## Band gap, volume per atom and density of crystals that contain nitrogen

Calculated band gap, volume per atom and density are tabulated for 15 crystals that contain nitrogen. Calculations were done with r2SCAN+rVV10 in the unnamed plane-wave code. No calculation was needed for the mean atomic mass, which follows directly from the formula.

```
crystal	band gap (eV)	mean atomic mass (u)	volume per atom (Å³)	density (g/cm³)
Sc4AlN5 (C2/m)	0.6	27.68	10.7	4.281
AlB5N6 (P-62m)	4.4	13.76	9.5	2.407
ZrZnN2 (P3m1)	2.5	46.15	12.2	6.286
WMoN2 (P3m1)	0.0	76.95	11.6	10.997
Si2N2O (Cmc2_1)	5.6	20.04	11.8	2.825
AgPN2 (I-42d)	2.4	41.71	10.9	6.332
Nb4CrCN4 (R3m)	0.0	49.17	10.5	7.788
AlBN2 (Pmm2)	3.2	16.45	10.8	2.531
Sc4InBN6 (P3m1)	1.1	32.46	13.3	4.053
In3BN4 (P3m1)	0.4	51.41	13.2	6.479
ZrMo2CN2 (Imm2)	0.0	53.86	11.0	8.125
Sn3N4 (P6_3/m)	0.5	58.88	16.5	5.922
ZrHf3N4 (Pmmm)	0.0	85.34	11.6	12.184
Al3B4N7 (Cm)	3.4	15.87	10.7	2.454
Co3InN (Pm-3m)	0.0	61.13	11.1	9.178
```

A higher density mostly goes with a smaller band gap here. Against this trend, the band gap of ZrZnN2 (2.5 eV) is larger than that of Sc4AlN5 (0.6 eV), even though the density of ZrZnN2 (6.286 g/cm³) is higher than that of Sc4AlN5 (4.281 g/cm³). A mean band gap of 2.9 eV is found for the 4 crystals that contain aluminium, against 1.1 eV for the rest.